The table lists effective hole mass, band gap, effective electron mass and mean nearest-neighbour distance for 6 crystals of space group C2, all calculated with r2SCAN in GPAW 26.7.0.

```
crystal,hole mass (mₑ),band gap (eV),electron mass (mₑ),mean nearest-neighbour distance (Å)
Cs2AlGaS4,2.1,3.80,0.40,2.62
K2Hg3Ge2S8,0.8,1.83,0.39,2.39
Al2B3As5,0.2,1.25,0.35,2.17
Ge3Sn3N8,1.5,1.01,0.15,1.89
AlGaCu2Te2Se2,0.3,0.87,0.12,2.47
Cd4Bi6ICl,0.3,0.56,0.25,2.82
```

In mean nearest-neighbour distance, the table spanned 1.89 Å (Ge3Sn3N8) to 2.82 Å (Cd4Bi6ICl). The data gave no sign of a clear link between mean nearest-neighbour distance and effective electron mass.